## Values of elastic constant C12, elastic constant C11 and mean nearest-neighbour distance for crystals of space group P-3m1

The table lists elastic constant C12, elastic constant C11 and mean nearest-neighbour distance for 8 crystals of space group P-3m1. All values were calculated with PET-MAD-S 1.6 in UPET.

```
crystal	C12 (GPa)	C11 (GPa)	mean nearest-neighbour distance (Å)
BaSn2Sb2	46.13	42.64	3.0587
InAu3Ge4	55.67	85.79	2.6935
La2CdPd4Pb	70.56	120.56	2.8815
Ag2AuSb	80.90	94.96	2.9029
Ti3Al2W3C4	93.48	318.09	2.2195
Hf3TaNb2C6	120.10	475.53	2.2596
ZrMoN2	130.43	379.46	2.2332
YAl2N3	147.77	404.84	2.1414
```

At 3.0587 Å, the mean nearest-neighbour distance of BaSn2Sb2 is the largest here. The mean nearest-neighbour distance of YAl2N3, 2.1414 Å, is the smallest. A larger mean nearest-neighbour distance goes with a lower elastic constant C12 in most cases here. Ag2AuSb and InAu3Ge4 go against this. The mean nearest-neighbour distance of Ag2AuSb is larger, 2.9029 Å against 2.6935 Å. Yet its elastic constant C12 is higher, 80.90 GPa against 55.67 GPa.